**Values of lattice parameter b, lattice parameter a and density of states near the Fermi level for crystals of space group Cmmm that contain carbon**

For 8 crystals of space group Cmmm that contain carbon, the table gives the lattice parameter b, lattice parameter a and density of states near the Fermi level as calculated with r2SCAN in GPAW.

```json
[
  {"crystal": "HfTaNb2C4", "b (Å)": 9.031, "a (Å)": 6.38, "DOS within 0.2 eV of the Fermi level (states/eV per atom)": 0.3},
  {"crystal": "NbSi3C4", "b (Å)": 8.363, "a (Å)": 5.97, "DOS within 0.2 eV of the Fermi level (states/eV per atom)": 0.2},
  {"crystal": "TiTa3C4", "b (Å)": 8.874, "a (Å)": 6.27, "DOS within 0.2 eV of the Fermi level (states/eV per atom)": 0.3},
  {"crystal": "Ti4CN3", "b (Å)": 8.527, "a (Å)": 6.03, "DOS within 0.2 eV of the Fermi level (states/eV per atom)": 0.4},
  {"crystal": "NbAl3C4", "b (Å)": 8.614, "a (Å)": 6.07, "DOS within 0.2 eV of the Fermi level (states/eV per atom)": 0.5},
  {"crystal": "ZrTa3C4", "b (Å)": 9.039, "a (Å)": 6.40, "DOS within 0.2 eV of the Fermi level (states/eV per atom)": 0.3},
  {"crystal": "Ta3NbC4", "b (Å)": 8.923, "a (Å)": 6.32, "DOS within 0.2 eV of the Fermi level (states/eV per atom)": 0.3},
  {"crystal": "NbV3C4", "b (Å)": 8.488, "a (Å)": 6.00, "DOS within 0.2 eV of the Fermi level (states/eV per atom)": 0.5}
]
```

Of the crystals listed, ZrTa3C4 has the largest lattice parameter a, at 6.40 Å, and NbSi3C4 the smallest lattice parameter a, at 5.97 Å. Without exception, the sequence by lattice parameter a is also the sequence by lattice parameter b. A mean lattice parameter a of 6.34 Å holds for the 4 crystals that contain tantalum, and one of 6.02 Å for the others.